### Mean nearest-neighbour distance, minimum direct gap and electron affinity results for films with (010) faces that contain oxygen

The table below lists the mean nearest-neighbour distance, minimum direct gap and electron affinity of 14 films with (010) faces that contain oxygen, calculated with PBEsol in VASP 6.6.1.

| crystal | crystal structure | film | mean nearest-neighbour distance (Å) | minimum direct gap (eV) | electron affinity (eV) |
|---|---|---|---|---|---|
| LaLuY2O6(010) | – | 8 Å, Lu at the surface | 2.15 | 2.88 | 2.0 |
| In2O3(010) | Pbcn | 11.1 Å | 2.12 | 0.32 | 6.1 |
| LiBeBO3(010) | P-1 | 4.0 Å | 1.49 | 4.47 | 1.6 |
| Li2NbSbO6(010) | Amm2 | 10.0 Å | 1.89 | 1.36 | 6.2 |
| Li3AlGa2O6(010) | C2/m | 4.3 Å | 1.88 | 2.07 | 3.3 |
| ZrGeO4(010) | P2_1/c | 7.0 Å | 1.87 | 2.78 | 4.7 |
| ScIn2Cu3O6(010) | C2/m | 14.8 Å | 1.90 | 0.69 | 3.7 |
| Sc2TiSiO7(010) | Cm | 4.3 Å | 1.77 | 3.29 | 2.1 |
| MgZnO2(010) | C2/m | 6.0 Å | 1.99 | 1.02 | 3.9 |
| ScTaO4(010) | P-1 | 10.2 Å | 1.97 | 2.54 | 1.1 |
| PbCO3(010) | – | 8 Å, O at the surface | 1.52 | 3.54 | 3.3 |
| Cs2BrClO6(010) | Cm | 12.8 Å | 1.90 | 4.18 | 2.3 |
| Cd2SnO4(010) | Pbam | 14.9 Å | 2.12 | 0.54 | 5.4 |
| MgSnO2(010) | P2_1/m | 7.0 Å | 2.02 | 1.72 | 2.9 |

Of all entries, LiBeBO3(010) had the largest minimum direct gap (4.47 eV) and In2O3(010) the smallest (0.32 eV). Crystals with a larger minimum direct gap generally had a smaller electron affinity. Against the tendency, PbCO3(010) shows a larger minimum direct gap than ScTaO4(010) (3.54 eV vs. 2.54 eV), while its electron affinity is larger (3.3 eV vs. 1.1 eV).